For 19 crystals of space group P31m that contain phosphorus, the table gives the volume per atom and band gap as PBEsol calculations in the unnamed plane-wave code yield them. The calculations play no part in the mean atomic mass, which the formula already gives.

| crystal | volume per atom (Å³) | mean atomic mass (u) | band gap (eV) |
|---|---|---|---|
| In6Sb2As3P | 29.69 | 99.0 | 0.000 |
| In6Sb2AsP3 | 28.73 | 91.7 | 0.000 |
| In6SbAs3P2 | 28.15 | 91.4 | 0.000 |
| In6SbAs2P3 | 27.71 | 87.8 | 0.000 |
| Al3In3Sb2As3P | 26.91 | 77.1 | 0.427 |
| Al6Sb3As2P | 25.42 | 59.0 | 0.300 |
| Al3In3SbAs3P2 | 25.38 | 69.5 | 0.726 |
| Al6Sb3AsP2 | 24.95 | 55.3 | 0.288 |
| GaIn5P6 | 24.41 | 69.1 | 0.723 |
| AlGa2In3P6 | 22.73 | 58.1 | 0.961 |
| Al3GaIn2P6 | 21.91 | 47.2 | 1.434 |
| Eu3Zn6As5P | 20.44 | 83.6 | 0.000 |
| Eu3Zn6AsP5 | 19.13 | 71.9 | 0.000 |
| Ga6P5N | 18.35 | 48.9 | 0.633 |
| In6PN5 | 16.83 | 65.8 | 0.000 |
| B6Sb5P | 16.55 | 58.7 | 0.696 |
| GaB5P6 | 12.74 | 25.8 | 0.840 |
| Al6PN5 | 11.72 | 21.9 | 3.138 |
| B6PN5 | 6.78 | 13.8 | 3.405 |

As a rule, the crystals with the larger band gap show the lower mean atomic mass. Compare Al3In3SbAs3P2 with Al6Sb3AsP2: the band gap of Al3In3SbAs3P2, 0.726 eV, exceeds that of Al6Sb3AsP2, 0.288 eV, yet the mean atomic mass of Al3In3SbAs3P2, 69.5 u, is higher than the 55.3 u of Al6Sb3AsP2. A mean band gap of 1.794 eV characterizes the 4 crystals that contain nitrogen, while the remaining crystals average 0.426 eV.